Exercise: surface energy and mean nearest-neighbour distance of films with (110) faces

Each row of the table is one of 10 films with (110) faces. The columns give surface energy and mean nearest-neighbour distance, calculated with PET-OMAD-S and the program UPET 0.3.1.

```
crystal,crystal structure,film,surface energy (J/m²),mean nearest-neighbour distance (Å)
TiN(110),rock salt,5.9 Å,3.10,1.994
TaMo(110),CsCl type,4.5 Å,2.84,2.620
V3GeN(110),Cmcm,8.6 Å,2.34,2.032
SiO2(110),I-42d,7.1 Å,2.00,1.585
HfSi(110),NiAs type,9.7 Å,1.51,2.655
TaVC2(110),P4/mmm,10.8 Å,1.42,2.080
ZrTiN2(110),P4/mmm,6.6 Å,1.30,2.140
LiCdPtSn(110),F-43m,6.9 Å,0.79,2.764
Na3Bi(110),Fm-3m,8.1 Å,0.37,3.175
Na2BrCl(110),P4/mmm,14.4 Å,0.14,2.845
```

The surface energy ranges from 0.14 J/m² for Na2BrCl(110) to 3.10 J/m² for TiN(110). So TiN(110) has the highest value, and Na2BrCl(110) has the lowest. There is a general trend between the surface energy and the mean nearest-neighbour distance. It is not strict, but a higher surface energy mostly means a smaller mean nearest-neighbour distance. An exception to the trend: TaMo(110) has a higher surface energy than SiO2(110) (2.84 J/m² against 2.00 J/m²), but a larger mean nearest-neighbour distance (2.620 Å against 1.585 Å). Of the crystals in the table, 3 contain nitrogen. Their average surface energy is 2.25 J/m². For the remaining crystals the average is 1.30 J/m².